The table gives maximum shift of a host atom, density of states near the Fermi level and outward shift of the neighbours for 9 zirconium vacancies in crystals that contain nitrogen, calculated with PBEsol in Quantum ESPRESSO 7.5.

| crystal | crystal structure | defect | max. shift of a host atom (Å) | DOS within 0.4 eV of the Fermi level (states/eV per atom) | mean outward shift of neighbours (Å) |
|---|---|---|---|---|---|
| Sc3ZrN4 | Pm-3m | Zr vacancy, cell of 31 atoms | 0.123 | 0.065 | 0.1 |
| Zr2CN | P4/mmm | Zr vacancy (next to 2 C and 4 N), cell of 31 atoms | 0.116 | 0.205 | 0.1 |
| ZrN | NiAs type | Zr vacancy, cell of 35 atoms | 0.107 | 0.276 | 0.1 |
| Zr6CN5 | P2/m | Zr vacancy (site 2 of 4), cell of 23 atoms | 0.114 | 0.243 | 0.1 |
| Zr3Hf2CN4 | R3m | Zr vacancy (site 1 of 3), cell of 29 atoms | 0.112 | 0.254 | 0.1 |
| ZrTi2N3 | P-3m1 | Zr vacancy, cell of 23 atoms | 0.086 | 0.351 | 0.0 |
| ZrTaNb2N4 | P-6m2 | Zr vacancy, cell of 31 atoms | 0.049 | 0.270 | 0.0 |
| ZrTi4N5 | R-3m | Zr vacancy, cell of 39 atoms | 0.073 | 0.370 | 0.0 |
| ZrHfTi2N4 | Pmmm | Zr vacancy, cell of 31 atoms | 0.096 | 0.366 | 0.0 |

Where the maximum shift of a host atom is larger, the density of states near the Fermi level is mostly lower. The tendency fails for the Zr vacancy in ZrHfTi2N4 and the Zr vacancy in ZrTaNb2N4: maximum shift of a host atom 0.096 Å against 0.049 Å, density of states near the Fermi level 0.366 states/eV per atom against 0.270 states/eV per atom. The crystal with the larger maximum shift of a host atom, the Zr vacancy in ZrHfTi2N4, has the higher density of states near the Fermi level. Density of states near the Fermi level ranges from 0.065 states/eV per atom for the Zr vacancy in Sc3ZrN4 to 0.370 states/eV per atom for the Zr vacancy in ZrTi4N5. The 3 crystals that contain titanium have a mean density of states near the Fermi level of 0.362 states/eV per atom, the others one of 0.219 states/eV per atom.